### Calculated lattice parameter a and minimum direct gap for crystals of space group P3 that contain oxygen

Below are the lattice parameter a and minimum direct gap for 7 crystals of space group P3 that contain oxygen, calculated with r2SCAN as implemented in the unnamed plane-wave code.

```
crystal,a (Å),minimum direct gap (eV)
Ba2Al3GaO8,5.2299,4.505
Ba2ScAl3O8,5.3128,4.392
Ba2Sc3GaO8,5.6068,3.879
K4TaSbO6,6.0439,3.647
Ba2Al3InO8,5.3256,3.582
K4NbSbO6,6.0742,3.364
Ba2GaIn3O8,5.6379,2.136
```

Of all the entries, Ba2Al3GaO8 shows the largest minimum direct gap (4.505 eV) and Ba2GaIn3O8 the smallest (2.136 eV). There is a general tendency for the minimum direct gap to be smaller where the lattice parameter a is larger, with some exceptions. This does not hold for Ba2Sc3GaO8 and Ba2Al3InO8: the lattice parameter a of Ba2Sc3GaO8 is larger (5.6068 Å compared with 5.3256 Å), but its minimum direct gap is larger, 3.879 eV against 3.582 eV. Ba2Sc3GaO8 and Ba2GaIn3O8 have nearly the same lattice parameter a (5.6068 Å and 5.6379 Å), yet their minimum direct gap differs clearly, at 3.879 eV and 2.136 eV.